Maximum zone-centre phonon frequency without LO shift and elastic constant C33 of crystals of space group R3m

The following table gives the maximum zone-centre phonon frequency without LO shift and elastic constant C33 for 8 crystals of space group R3m. The values are results of PET-MAD-S 1.6 calculations run in UPET 0.3.1.

| crystal | max. phonon at Γ, no LO shift (cm⁻¹) | C33 (GPa) |
|---|---|---|
| ZnCdSe2 | 209 | 96.0 |
| LaCuAsCl | 318 | 75.1 |
| Al2In3Sb4P | 352 | 98.6 |
| Mg4CdS5 | 410 | 93.6 |
| In2CS | 546 | 127.3 |
| AlB4P5 | 785 | 352.2 |
| Si6SnC7 | 929 | 484.9 |
| GaB4As2N3 | 1128 | 485.6 |

Ordering the crystals by maximum zone-centre phonon frequency without LO shift shows that the elastic constant C33 mostly follows. Those with a higher maximum zone-centre phonon frequency without LO shift usually have a higher elastic constant C33. Against this tendency, LaCuAsCl has a higher maximum zone-centre phonon frequency without LO shift than ZnCdSe2 (318 cm⁻¹ and 209 cm⁻¹) but a lower elastic constant C33 (75.1 GPa and 96.0 GPa). The elastic constant C33 ranges from 75.1 GPa for LaCuAsCl to 485.6 GPa for GaB4As2N3.